### Crystals that contain titanium, calculated elastic constant C13 and mean nearest-neighbour distance

The table below lists the elastic constant C13 and mean nearest-neighbour distance of 11 crystals that contain titanium, calculated with r2SCAN in the unnamed code. Keep in mind that the mean atomic mass comes from the formula alone, not from the calculations.

| crystal | structure | C13 (GPa) | mean nearest-neighbour distance (Å) | mean atomic mass (u) |
|---|---|---|---|---|
| TiMnF6 | R-3 | 15 | 1.90 | 27 |
| TiAl2Ag | I-4m2 | 81 | 2.76 | 52 |
| CdTiO3 | R3c | 84 | 1.94 | 42 |
| HfTiCN | P3m1 | 95 | 2.20 | 63 |
| Ti2InNi2P | R3m | 96 | 2.36 | 60 |
| HfTiC2 | P4/nmm | 113 | 2.17 | 63 |
| TiNb2N3 | P-6m2 | 118 | 2.19 | 46 |
| Ti2TaNbC4 | P4/mmm | 121 | 2.19 | 52 |
| ScTiN2 | P4/mmm | 122 | 2.17 | 30 |
| TiMoC2 | P4/mmm | 127 | 2.16 | 42 |
| TiNbCN | P3m1 | 167 | 2.20 | 42 |

We see no clear connection between the mean atomic mass and the elastic constant C13 among these crystals. TiNbCN has the highest elastic constant C13 in the table, 167 GPa, and TiMnF6 the lowest, 15 GPa.